Listed here are 13 crystals that contain bismuth, each with its mean nearest-neighbour distance, minimum direct gap, effective electron mass and formation energy as calculated in VASP at the r2SCAN+D4 level.

| crystal | structure | mean nearest-neighbour distance (Å) | minimum direct gap (eV) | electron mass (mₑ) | formation energy (eV/atom) |
|---|---|---|---|---|---|
| BiSbSe3 | R3m | 2.8597 | 0.425 | 0.148 | -0.35 |
| BiSbTe3 | P2/m | 3.0503 | 0.510 | 0.123 | -0.20 |
| Bi2Te3 | R-3m | 3.1027 | 0.737 | 0.126 | -0.27 |
| BiSbTe2S | R3m | 2.9280 | 1.086 | 0.193 | -0.21 |
| InBiTe3 | R3m | 3.0040 | 1.123 | 0.201 | -0.32 |
| InBiS3 | R3m | 2.6609 | 1.542 | 0.256 | -0.62 |
| LiBiO2 | P4mm | 2.0429 | 2.032 | 0.915 | -1.59 |
| BiSCl | Pnma | 2.7104 | 2.277 | 0.646 | -0.84 |
| Mg3Bi2S2Cl8 | C2/m | 2.5782 | 2.364 | 0.988 | -1.41 |
| Bi2O3 | Fd-3m | 2.1271 | 2.942 | 0.535 | -1.32 |
| Cd3Bi2S2Cl8 | C2/m | 2.6014 | 3.118 | 0.801 | -1.09 |
| Zn3Bi2S2Cl8 | C2/m | 2.5365 | 3.187 | 0.776 | -1.09 |
| Hg3Bi2S2Cl8 | C2/m | 2.5888 | 3.459 | 1.419 | -0.92 |

There is a general tendency for the formation energy to be higher in crystals whose mean nearest-neighbour distance is larger, with some exceptions. Bi2Te3 and BiSbTe3 break the pattern: Bi2Te3 has the larger mean nearest-neighbour distance of the two (3.1027 Å versus 3.0503 Å), and still its formation energy (-0.27 eV/atom) is lower than that of BiSbTe3 (-0.20 eV/atom).

No steady trend appears in the series Zn3Bi2S2Cl8 2.5365 Å, Cd3Bi2S2Cl8 2.6014 Å, Hg3Bi2S2Cl8 2.5888 Å: as one element is exchanged for the next one down its group, the mean nearest-neighbour distance changes direction along the way. Of all the crystals in the table, Bi2Te3 has the largest mean nearest-neighbour distance at 3.1027 Å, while LiBiO2 has the smallest at 2.0429 Å.

Calculations of this kind do not tell us whether all of these crystals can actually be made, and some of them exist only on paper.